Calculated maximum gap near the Fermi level and maximum atomic spin moment for point defects in crystals that contain oxygen

All values in the table come from r2SCAN+rVV10 calculations in the unnamed plane-wave code, and they cover the maximum gap near the Fermi level and maximum atomic spin moment of 10 point defects in crystals that contain oxygen. All structures had been relaxed beforehand with PBEsol.

| crystal | crystal structure | defect | max. gap near the Fermi level (eV) | max. spin moment of an atom (μB) |
|---|---|---|---|---|
| ZrHfGeSnO8 | I-4 | Al-doped, cell of 48 atoms | 4.13 | 0.11 |
| LuScSi2O7 | C2 | Lu interstitial, cell of 34 atoms | 3.87 | 0.15 |
| SrSc2ZrO6 | Pmc2_1 | Sc interstitial, cell of 41 atoms | 3.67 | 0.25 |
| LaLuY2O6 | Pm | Y vacancy (4-fold site), cell of 29 atoms | 3.50 | 0.57 |
| Li3AsO4 | Pmn2_1 | N-doped, cell of 32 atoms | 2.47 | 0.57 |
| Li2CrO4 | Cmcm | O vacancy (2-fold site), cell of 27 atoms | 1.75 | 1.12 |
| Al2GaInO6 | Cm | Pb-doped, cell of 40 atoms | 1.65 | 0.14 |
| ScTaPb2O6 | Amm2 | Cu-doped, cell of 40 atoms | 1.61 | 0.63 |
| TiNi4GeO8 | F-43m | 12.5% N | 0.90 | 1.60 |
| V2Mn2O7 | C2/m | Mn vacancy, cell of 32 atoms | 0.27 | 3.82 |

On the whole, the maximum gap near the Fermi level falls as the maximum atomic spin moment rises in this table. The Y vacancy in LaLuY2O6 doesn't follow this. Its maximum atomic spin moment is larger than that of Pb-doped Al2GaInO6 (0.57 μB against 0.14 μB), yet its maximum gap near the Fermi level, 3.50 eV, is larger than the 1.65 eV of Pb-doped Al2GaInO6. Al-doped ZrHfGeSnO8 has the largest maximum gap near the Fermi level in the table, at 4.13 eV, and the Mn vacancy in V2Mn2O7 the smallest, at 0.27 eV.